Using the unnamed code at the HSE06 level, we obtain the density of states near the Fermi level and distance to the site's neighbours of 11 lead-doped crystals, listed in the table.

```
crystal,crystal structure,defect,DOS within 0.4 eV of the Fermi level (states/eV per atom),mean distance to neighbours (Å)
Y5Si3,P6_3/mcm,"Pb-doped, cell of 32 atoms",0.435,3.28
InTe,rock salt,"Pb-doped, cell of 32 atoms",0.396,3.17
CoSn2,I4/mcm,"Pb-doped, cell of 24 atoms",0.328,3.15
Ti3AlC,Pm-3m,"Pb-doped, cell of 40 atoms",0.468,3.00
InAs,rock salt,"Pb-doped, cell of 32 atoms",0.478,2.95
TaAl3,I4/mmm,"Pb-doped, cell of 36 atoms",0.141,2.90
In3Pd2,P-3m1,"Pb-doped, cell of 30 atoms",0.239,2.81
V,bcc,"Pb-doped, cell of 54 atoms",1.057,2.78
InRh,CsCl type,"Pb-doped, cell of 32 atoms",0.453,2.77
Rh,fcc,"Pb-doped, cell of 27 atoms",0.973,2.73
HfTi4N4,I4/m,"Pb-doped, cell of 36 atoms",0.337,2.39
```

The density of states near the Fermi level spans from 0.141 states/eV per atom for Pb-doped TaAl3 to 1.057 states/eV per atom for Pb-doped V. We find no clear connection between the density of states near the Fermi level and the distance to the site's neighbours here.